Results for crystals of space group C2/m, band gaps

Here are calculated values for 9 crystals of space group C2/m, covering band gaps, obtained with r2SCAN using the unnamed code. Before these calculations, all structures had been relaxed with PBE+D3(BJ). Unlike the other columns, the mean atomic mass is simply worked out from the formula.

| crystal | mean atomic mass (u) | band gap (eV) |
|---|---|---|
| Ga4GeTe8 | 105.6 | 0.00 |
| Hf2Se3S | 104.3 | 0.68 |
| TaMoSe4 | 98.8 | 0.00 |
| ZrSnSe4 | 87.6 | 0.00 |
| SnSeS | 76.6 | 0.99 |
| Ga4GeSe8 | 75.6 | 0.38 |
| Zr2Cd2P3Cl3 | 60.7 | 1.05 |
| Ga4GeS8 | 46.8 | 0.87 |
| Ga4GeO8 | 36.9 | 2.81 |

As a rough rule in this table, the mean atomic mass is lower for crystals whose band gap is larger, although not every pair follows it. This does not hold for Hf2Se3S and ZrSnSe4: the band gap of Hf2Se3S is larger (0.68 eV compared with 0.00 eV), but its mean atomic mass is higher, 104.3 u against 87.6 u.